# Aluminium interstitials compared by defect formation energy, density of states near the Fermi level and maximum shift of a host atom

Below are PBEsol values of defect formation energy, density of states near the Fermi level and maximum shift of a host atom for 6 aluminium interstitials, obtained with the unnamed code.

```
crystal     crystal structure                             defect  defect formation energy (eV)  DOS within 0.4 eV of the Fermi level (states/eV per atom)  max. shift of a host atom (Å)
AlCd2AgTe4               Pmm2  Al interstitial, cell of 33 atoms                         1.478                                                        0.1                          0.578
Sr4AlMoO8                Cmmm  Al interstitial, cell of 29 atoms                         2.261                                                        0.2                          0.524
MgAl2Cu                  Cmcm  Al interstitial, cell of 33 atoms                         1.995                                                        0.3                          2.643
LaYAl6                  P-6m2  Al interstitial, cell of 49 atoms                         2.255                                                        0.3                          0.380
Ta6AlSiC4               P-6m2  Al interstitial, cell of 49 atoms                         2.836                                                        0.4                          0.878
Al                        fcc  Al interstitial, cell of 37 atoms                         3.112                                                        0.4                          1.153
```

A higher defect formation energy tends to go with a higher density of states near the Fermi level. An exception is the Al interstitial in Sr4AlMoO8: its defect formation energy is higher than that of the Al interstitial in MgAl2Cu (2.261 eV against 1.995 eV), yet its density of states near the Fermi level is lower (0.2 states/eV per atom against 0.3 states/eV per atom). The defects are neutral, and their energies refer to atoms exchanged with the pure elements.